## Calculated layer spacing, effective hole mass and ionisation energy of sheets that contain germanium

Calculated values of layer spacing, effective hole mass and ionisation energy follow for 14 sheets that contain germanium. Method: rev-vdW-DF2. Program: VASP 6.6.1.

| crystal | form | layer spacing (Å) | hole mass (mₑ) | ionisation energy (eV) |
|---|---|---|---|---|
| GeH | 2 layers | 5.0328 | 0.09 | 5.064 |
| Ge4Te2SeS | 2 layers | 11.3558 | 0.26 | 4.600 |
| Ge3SnSe4 | 2 layers | 5.7014 | 0.26 | 4.828 |
| GeBi2Te4 | 2 layers | 13.8727 | 0.27 | 5.038 |
| GeSnBi4Te8 | 2 layers | 13.9123 | 0.33 | 5.093 |
| Ge2SeS | 4 layers | 5.3907 | 0.41 | 4.882 |
| Ge2PBr | 2 layers | 11.0076 | 0.44 | 5.673 |
| GeSnSb4Te8 | 2 layers | 13.7702 | 0.44 | 4.806 |
| GeAs | 2 layers | 6.5849 | 0.48 | 4.979 |
| TiGeO3 | 2 layers | 6.5631 | 0.75 | 5.550 |
| Sc2Ge2S5 | 2 layers | 15.1604 | 0.75 | 6.186 |
| GeSiO3 | 2 layers | 6.6390 | 1.02 | 5.667 |
| GeO | 2 layers | 4.4404 | 1.69 | 5.194 |
| Ge3Sb2O9 | 2 layers | 4.8055 | 1.82 | 5.803 |

The tendency is for the effective hole mass to be larger in crystals whose ionisation energy is higher. Not every pair follows the tendency. GeH has a higher ionisation energy than GeSnSb4Te8 (5.064 eV and 4.806 eV), but its effective hole mass is smaller (0.09 mₑ and 0.44 mₑ). Among the crystals, the 4 that contain oxygen average 1.32 mₑ in effective hole mass. The others average 0.37 mₑ.